Calculations with HSE06, carried out in VASP, provide the change in volume per atom, distance to the site's neighbours and maximum gap near the Fermi level of the 9 point defects in crystals that contain silicon listed in the table below.

```
crystal,crystal structure,defect,change in volume (%),mean distance to neighbours (Å),max. gap near the Fermi level (eV)
Si2SnN4,Cc,"C-doped, cell of 28 atoms",1.1,1.84,2.4
SiO2,rutile,25% Se,11.7,1.96,3.2
ZnSiO3,R-3,25% Sn,7.0,2.02,4.9
SiC,P6_3mc,3.12% Sn,1.5,2.07,2.5
Si,Cmcm,"Be-doped, cell of 36 atoms",-1.4,2.24,0.3
MgSiP2,I-42d,"Ga-doped, cell of 64 atoms",0.5,2.35,1.9
Mg2Si2AsP3,C2,"Te-doped, cell of 64 atoms",0.6,2.71,1.8
Mg8SiGe3,Pm-3m,"P-doped, cell of 24 atoms",-1.4,2.77,0.3
Cu2HgSiTe4,I-42m,"Sb-doped, cell of 40 atoms",2.1,2.83,0.6
```

A tendency can be observed for the change in volume per atom to be larger in crystals whose maximum gap near the Fermi level is larger, though not without exceptions. C-doped Si2SnN4 departs from this tendency: its maximum gap near the Fermi level is larger than that of Sb-doped Cu2HgSiTe4 (2.4 eV against 0.6 eV), yet its change in volume per atom is smaller (1.1 % against 2.1 %). A mean change in volume per atom of -0.1 % is found for the 3 crystals that contain magnesium, compared with 3.7 % for the rest of the table.